Below are the electron affinity, band gap and ionisation energy of 6 films that contain copper. Each value comes from an HSE06 calculation carried out in VASP. The crystal structures had been relaxed beforehand with a different method, LDA.

| crystal | crystal structure | film | electron affinity (eV) | band gap (eV) | ionisation energy (eV) |
|---|---|---|---|---|---|
| CuAsN2(110) | I-42d | 9.6 Å | 5.3 | 0.52 | 5.82 |
| CsCuGeCl6(111) | – | 11 Å, Cu at the surface | 6.3 | 1.23 | 7.51 |
| InCuTe2(110) | I-42d | 8.7 Å | 3.6 | 1.56 | 5.13 |
| ScInCu2O4(010) | C2/m | 8.1 Å | 3.0 | 1.94 | 4.95 |
| GaCuSe2(110) | I-42d | 7.8 Å | 3.6 | 2.20 | 5.77 |
| BaSrCuBrO2(11-20) | R3m | 6.1 Å | 1.4 | 2.65 | 4.04 |

At 7.51 eV, the ionisation energy of CsCuGeCl6(111) is the highest in the table. At the other end stands BaSrCuBrO2(11-20), whose ionisation energy of 4.04 eV is the lowest. The electron affinity and the ionisation energy largely go together: a larger electron affinity usually comes with a higher ionisation energy.